Minimum direct gaps of crystals that contain silicon

The table below lists the minimum direct gaps of 10 crystals that contain silicon, calculated with HSE06@PBE in GPAW. The crystal structures had previously been relaxed with LDA. The values of the mean atomic mass derive from the formula of each crystal, not from the calculations.

```
crystal              minimum direct gap (eV)  mean atomic mass (u)
Hf3Si3N8 (R3)                           4.13                  52.3
ZrHf2Si2SnO12 (C2)                      5.77                  45.3
Lu2Si3O9 (P6_3/mcm)                     6.53                  41.3
SiS2 (I-42d)                            3.85                  30.7
ZrSiO4 (I4_1md)                         5.09                  30.6
SiGeN2O (P2_1)                          5.65                  28.9
Si2GeO6 (C2)                            7.03                  25.0
SiO2 (C222_1)                           7.54                  20.0
SiO2 (P4_12_12)                         7.57                  20.0
SiO2 (P4_2/mnm)                         7.85                  20.0
```

For most of the crystals, a larger minimum direct gap goes together with a lower mean atomic mass. Not all crystals follow this pattern. The minimum direct gap is larger for ZrHf2Si2SnO12 (5.77 eV) than for SiS2 (3.85 eV), whereas the mean atomic mass of ZrHf2Si2SnO12 (45.3 u) is higher than that of SiS2 (30.7 u). The minimum direct gap ranges from 3.85 eV for SiS2 to 7.85 eV for SiO2 (P4_2/mnm).